## Effective electron mass and band gap of crystals of three elements

The values in the table were obtained from r2SCAN calculations in GPAW and cover the effective electron mass and band gap of 9 crystals of three elements. The geometries came from an earlier relaxation with PBEsol.

| crystal | structure | electron mass (mₑ) | band gap (eV) |
|---|---|---|---|
| LaYCl6 | P-6 | 2.512 | 4.6 |
| AlGaO3 | Pmn2_1 | 0.406 | 3.2 |
| LuScO3 | P3m1 | 0.993 | 4.1 |
| LaLuO3 | P3m1 | 1.127 | 4.6 |
| ZnPbO2 | P4/nmm | 0.293 | 0.7 |
| YScN2 | P3m1 | 0.655 | 1.6 |
| MgHg2Te3 | P3m1 | 0.037 | 0.4 |
| VInO4 | I4_1/a | 1.185 | 2.0 |
| RbAg3Br4 | Pm-3m | 0.240 | 1.4 |

The largest effective electron mass in the table was found for LaYCl6 (2.512 mₑ), the smallest effective electron mass for MgHg2Te3 (0.037 mₑ). Across the table, the effective electron mass was generally larger for crystals whose band gap was larger. Against this tendency, LuScO3 had a larger band gap than VInO4 (4.1 eV against 2.0 eV) but an effective electron mass that was smaller (0.993 mₑ against 1.185 mₑ).